Using VASP at the PBEsol level, the distance to the site's neighbours and change in volume per atom were obtained for 6 tellurium-doped crystals that contain phosphorus. They are listed below.

```
crystal    crystal structure                                                              defect  mean distance to neighbours (Å)  change in volume (%)
Na9Sb2P                 Immm                                          Te-doped, cell of 24 atoms                             3.49                   2.0
In3AsP2                I-4m2                                          Te-doped, cell of 30 atoms                             2.86                   2.6
Ga3InAs3P                 Pm                                          Te-doped, cell of 32 atoms                             2.76                   2.4
Al2AsP                 P-4m2                                          Te-doped, cell of 32 atoms                             2.69                   1.1
Al4PN3                  P3m1                                          Te-doped, cell of 32 atoms                             2.62                   1.2
B3Sb2P                  P3m1  Te-doped, +1% biaxial strain in the (0001) plane, cell of 24 atoms                             2.26                  -0.4
```

At 2.6 %, the change in volume per atom of Te-doped In3AsP2 is the largest in the table. That of Te-doped B3Sb2P, -0.4 %, is the smallest. On the whole, the change in volume per atom is larger where the distance to the site's neighbours is larger. The tendency does not hold for Te-doped Na9Sb2P and Te-doped In3AsP2. Although Te-doped Na9Sb2P has the larger distance to the site's neighbours of the two (3.49 Å, 2.86 Å), its change in volume per atom of 2.0 % is smaller than the 2.6 % of Te-doped In3AsP2. Splitting the table, the 3 crystals that contain arsenic average 2.0 % in change in volume per atom, while the others average 0.9 %.